Here you will find 7 cobalt-doped crystals, each with its substitution energy and change in volume per atom as calculated in MACE at the MACE-MPA-0 level.

| crystal | crystal structure | defect | substitution energy (eV) | change in volume (%) |
|---|---|---|---|---|
| Fe11Si5 | Pm-3m | Co-doped, cell of 32 atoms | -0.212 | -0.04 |
| ThRu2 | I4_1/amd | Co-doped, +1% biaxial strain in the (001) plane, cell of 24 atoms | 0.012 | -0.81 |
| Ru | fcc | Co-doped, cell of 27 atoms | 0.355 | -0.75 |
| CuAsS | Pnma | Co-doped, cell of 24 atoms | 0.403 | -1.03 |
| LaAl2Ru2B | P4/mmm | Co-doped, cell of 24 atoms | 0.546 | -1.15 |
| IrSn2 | fluorite | Co-doped, cell of 24 atoms | 0.704 | -1.36 |
| Sc3In2N5 | C2/m | Co-doped, cell of 30 atoms | 0.843 | -1.84 |

Co-doped Sc3In2N5 has the highest substitution energy in the table, at 0.843 eV, and Co-doped Fe11Si5 the lowest, at -0.212 eV. The change in volume per atom mostly falls as the substitution energy rises. Co-doped Ru and Co-doped ThRu2 go against this: Co-doped Ru has a substitution energy of 0.355 eV and Co-doped ThRu2 one of 0.012 eV, but the change in volume per atom is -0.75 % for Co-doped Ru and -0.81 % for Co-doped ThRu2, so that of Co-doped Ru is larger. Defect energies are given for neutral defects, with atoms exchanged with the pure elements.